### Table of electron affinity and minimum direct gap for films with (10-10) faces

For 7 films with (10-10) faces, we calculated the electron affinity and minimum direct gap with PBE+D3, using CP2K. The results are collected in the table below. Structural relaxation was carried out separately, with PBE, ahead of these calculations.

| crystal | crystal structure | film | electron affinity (eV) | minimum direct gap (eV) |
|---|---|---|---|---|
| SiC(10-10) | P6_3mc | 10.7 Å, H-capped | 2.33 | 2.64 |
| MgTe(10-10) | P6_3mc | 4.0 Å | 3.01 | 2.78 |
| GaAs(10-10) | wurtzite | 14.1 Å | 4.24 | 0.65 |
| CdS(10-10) | wurtzite | 10.9 Å | 4.49 | 1.46 |
| ZnS(10-10) | wurtzite | 10.0 Å | 3.82 | 2.23 |
| MgZnO2(10-10) | R-3m | 5.3 Å | 3.99 | 0.97 |
| Al3Ga3Sb3As2P(10-10) | P31m | 12.5 Å | 3.98 | 1.16 |

The electron affinity is largest for CdS(10-10) (4.49 eV) and smallest for SiC(10-10) (2.33 eV). Broadly, where the minimum direct gap is larger, the electron affinity is smaller. Compare CdS(10-10) and MgZnO2(10-10). CdS(10-10) has the larger minimum direct gap, 1.46 eV against 0.97 eV, yet the electron affinity of CdS(10-10), at 4.49 eV, is larger than the 3.99 eV of MgZnO2(10-10).